### Densities of states near the Fermi level for crystals of space group Pm-3m that contain nitrogen

The following 9 crystals of space group Pm-3m that contain nitrogen are listed with their densities of states near the Fermi level, as calculated in CP2K with PBE. Before these calculations, all structures had been relaxed with PBEsol. Unlike the other values, the mean atomic mass is not computed. It is derived from the formula.

```
crystal  DOS within 0.2 eV of the Fermi level (states/eV per atom)  mean atomic mass (u)
V4C3N                                                          0.6                 31.73
Mn3NiN                                                         0.8                 47.50
Cr3GaN                                                         1.0                 47.94
Zr4CN3                                                         0.3                 52.37
Zr3NbN4                                                        0.4                 52.83
Zr3InN4                                                        0.3                 55.57
Mn3InN                                                         0.9                 58.73
Nb4N                                                           0.9                 77.13
Hf4C3N                                                         0.2                 95.50
```

For these crystals, density of states near the Fermi level and mean atomic mass are not related in any evident way.